Calculated with PBE in Quantum ESPRESSO 7.5, the surface energy and mean nearest-neighbour distance of 14 films with (100) faces are collected in the table below.

```
crystal        crystal structure    film  surface energy (J/m²)  mean nearest-neighbour distance (Å)
W3Mo2(100)                  C2/m  13.0 Å                  3.416                                 2.65
ZrHfNbN3(100)             P2_1/m  11.2 Å                  2.374                                 2.15
Li4AgCl5(100)             I4/mmm   3.7 Å                  0.178                                 2.34
Ca2Bi(100)                I4/mmm  12.1 Å                  0.599                                 3.24
Ti2N(100)                 rutile   9.9 Å                  2.779                                 2.05
LaY3P4(100)               I4/mmm  11.6 Å                  0.648                                 2.82
HfO2(100)               P4_2/nmc   9.0 Å                  1.442                                 2.07
TiGe2(100)                  Fddd   6.3 Å                  1.538                                 2.57
Ga3As2N(100)                Imm2   7.6 Å                  0.471                                 2.11
InAg3(100)                I4/mmm   4.2 Å                  0.712                                 2.91
WMo3N2(100)                 Imm2   6.3 Å                  2.048                                 2.08
Ti3Nb(100)                I4/mmm   6.0 Å                  1.696                                 2.73
ZrO2(100)                 Pca2_1   8.0 Å                  1.065                                 2.02
NbReSi4(100)                C2/m   4.0 Å                  2.017                                 2.56
```

Surface energy ranges from 0.178 J/m² for Li4AgCl5(100) up to 3.416 J/m² for W3Mo2(100). No clear relation between mean nearest-neighbour distance and surface energy shows up in this table. Similar mean nearest-neighbour distance does not guarantee similar surface energy: ZrHfNbN3(100) (2.15 Å, 2.374 J/m²) and Ga3As2N(100) (2.11 Å, 0.471 J/m²) are a case in point.